Calculated density and mean nearest-neighbour distance of crystals of space group P6/mmm

The density and mean nearest-neighbour distance of 13 crystals of space group P6/mmm were computed with SevenNet 0.13.0, using SevenNet-l3i5, and are shown in the following table. Mind that the mean atomic mass is not calculated here. It is fixed by the chemical formula.

```
crystal	mean atomic mass (u)	density (g/cm³)	mean nearest-neighbour distance (Å)
CsC8	25.4	2.91	1.6510
VB2	24.2	5.11	1.9200
SrAu2	160.5	10.14	2.9923
AlB2	16.2	3.14	1.9534
FeSi	42.0	5.27	2.3941
YCo4B	55.9	7.48	2.2526
CsW3O9	63.7	7.18	2.0585
Sn	118.7	6.87	3.0977
SmAl3Co2	58.2	5.99	2.5855
NdPt5	186.6	16.42	2.7845
YMn6Sn6	87.0	8.08	2.7738
CoSn	88.8	8.59	2.6191
LaNi3Pb2	121.6	10.23	2.7586
```

No crystal in the table exceeds the mean nearest-neighbour distance of Sn, which is 3.0977 Å, and none falls below that of CsC8, which is 1.6510 Å. As a rule, the mean atomic mass is higher where the mean nearest-neighbour distance is larger, though the rule is not strict. One exception is AlB2. Its mean nearest-neighbour distance is larger than that of CsC8 (1.9534 Å against 1.6510 Å), and still its mean atomic mass, at 16.2 u, is lower than that of CsC8, at 25.4 u.